### Computed mean nearest-neighbour distance and density, crystals that contain selenium

This data set lists the mean nearest-neighbour distance and density of 8 crystals that contain selenium. All values were calculated with PBEsol in GPAW 26.7.0.

| crystal | structure | mean nearest-neighbour distance (Å) | density (g/cm³) |
|---|---|---|---|
| TaSeN | P2_1/c | 2.22 | 10.578 |
| Rb4B4Se9S3 | P1 | 2.28 | 3.888 |
| Sc2Cu2SeS3 | C2 | 2.34 | 3.860 |
| CdCu2SnTeSe3 | Ama2 | 2.47 | 5.919 |
| Pt2Te3Se | Cm | 2.63 | 10.234 |
| Cd3Se2S | P-3m1 | 2.76 | 6.848 |
| HgPb2SeS2 | P3m1 | 2.87 | 8.518 |
| Hg2SnTeSe2 | Immm | 2.88 | 8.829 |

Hg2SnTeSe2 has the largest mean nearest-neighbour distance of all entries, at 2.88 Å. At the other end is TaSeN, with 2.22 Å. Across these entries, mean nearest-neighbour distance does not follow density in any obvious way.